**Maximum zone-centre phonon frequency without LO shift, formation energy, shear modulus and Debye temperature of crystals of space group Cm**

Each row of the table is one of 8 crystals of space group Cm, and the columns give the maximum zone-centre phonon frequency without LO shift, formation energy, shear modulus and Debye temperature. These values were obtained by calculation with PET-MAD-S 1.6 in UPET.

| crystal | max. phonon at Γ, no LO shift (cm⁻¹) | formation energy (eV/atom) | shear modulus (GPa) | elastic Debye temperature (K) |
|---|---|---|---|---|
| Mg4TeS3 | 345 | −1.4846 | 18.08 | 298 |
| Mg6Te5Se | 289 | −1.1403 | 13.92 | 204 |
| YAl3In4N8 | 740 | −0.8052 | 65.67 | 476 |
| Ta2NbV2C5 | 709 | −0.6546 | 146.99 | 583 |
| HfSi4C5 | 884 | −0.2449 | 118.10 | 705 |
| Si9Ge5 | 491 | 0.0019 | 50.27 | 455 |
| AlInBSb3 | 531 | 0.0666 | 33.50 | 276 |
| Si3Ge4Pb | 393 | 0.1462 | 37.87 | 314 |

Knowing the shear modulus of a crystal in this table tells you little about its formation energy. The 3 crystals that contain silicon have a mean formation energy of −0.0323 eV/atom. For the others the mean is −0.8036 eV/atom.